I computed the ionisation energy, minimum direct gap and electron affinity of 6 single layers at the LDA level with ABINIT 10.8.3, and the table below summarizes the values. Prior to these calculations, the crystal structures were relaxed with r2SCAN+D3(BJ).

| crystal | ionisation energy (eV) | minimum direct gap (eV) | electron affinity (eV) |
|---|---|---|---|
| SnS2 | 6.9 | 1.706 | 5.5 |
| InSe | 6.2 | 1.524 | 4.7 |
| PbI2 | 6.6 | 2.744 | 4.2 |
| GaSe | 6.0 | 2.016 | 4.1 |
| MgCl2 | 8.4 | 5.881 | 2.5 |
| Mg2H2O3 | 3.9 | 2.733 | 1.2 |

Crystals with a larger electron affinity tend to have a smaller minimum direct gap, although the trend is not without exceptions. For SnS2 and InSe, the trend is reversed: SnS2 has the larger electron affinity of the two (5.5 eV and 4.7 eV), but the minimum direct gap of SnS2 (1.706 eV) is larger than that of InSe (1.524 eV).